Here you will find 8 crystals that contain aluminium together with their volume per atom and minimum direct gap. Every value comes from an HSE06 calculation run in VASP.

```
crystal	volume per atom (Å³)	minimum direct gap (eV)
CaAl2O4 (P2_1/m)	10.3	6.9
La2ScAlO6 (R-3)	12.0	6.2
Li2LaAlO4 (C2/m)	12.7	4.6
Al6AsN5 (P31m)	11.9	4.0
LaY2Al3O9 (Cm)	12.1	3.8
AlAgS2 (I-42d)	21.3	3.2
Al2GaAs3 (Imm2)	22.9	2.3
Al2Ga4Sb3P3 (P3m1)	24.5	0.2
```

The volume per atom spans from 10.3 Å³ for CaAl2O4 up to 24.5 Å³ for Al2Ga4Sb3P3. Crystals with a larger minimum direct gap tend to have a smaller volume per atom, though not in every case. An example that goes the other way: the minimum direct gap of La2ScAlO6 (6.2 eV) is larger than that of Al6AsN5 (4.0 eV), and still La2ScAlO6 has a larger volume per atom, 12.0 Å³ compared with 11.9 Å³.